For 9 films with (100) faces, I calculated the surface energy and mean nearest-neighbour distance with PET-OMat-S in UPET, and the results are in the table below.

```json
[
  {"crystal": "ZnCdHgTe3(100)", "crystal structure": "Imm2", "film": "4.5 Å", "surface energy (J/m²)": 0.1, "mean nearest-neighbour distance (Å)": 2.705},
  {"crystal": "PdSi(100)", "crystal structure": "Pnma", "film": "8.3 Å", "surface energy (J/m²)": 1.4, "mean nearest-neighbour distance (Å)": 2.425},
  {"crystal": "Fe2SiGe(100)", "crystal structure": "P2_1", "film": "4.6 Å", "surface energy (J/m²)": 1.4, "mean nearest-neighbour distance (Å)": 2.335},
  {"crystal": "NiRuSi2(100)", "crystal structure": "Pmn2_1", "film": "4.5 Å", "surface energy (J/m²)": 1.8, "mean nearest-neighbour distance (Å)": 2.313},
  {"crystal": "CoNiCu(100)", "crystal structure": "Imm2", "film": "6.1 Å", "surface energy (J/m²)": 2.2, "mean nearest-neighbour distance (Å)": 2.398},
  {"crystal": "Ti2N(100)", "crystal structure": "rutile", "film": "5.0 Å", "surface energy (J/m²)": 2.3, "mean nearest-neighbour distance (Å)": 2.026},
  {"crystal": "Fe5Ni2(100)", "crystal structure": "C2/m", "film": "8.2 Å", "surface energy (J/m²)": 2.3, "mean nearest-neighbour distance (Å)": 2.449},
  {"crystal": "Co2NiIr(100)", "crystal structure": "P2_1/m", "film": "5.1 Å", "surface energy (J/m²)": 2.5, "mean nearest-neighbour distance (Å)": 2.403},
  {"crystal": "AlWMo(100)", "crystal structure": "I4mm", "film": "4.8 Å", "surface energy (J/m²)": 2.8, "mean nearest-neighbour distance (Å)": 2.593}
]
```

I can't see any clear relation between the surface energy and the mean nearest-neighbour distance in this table.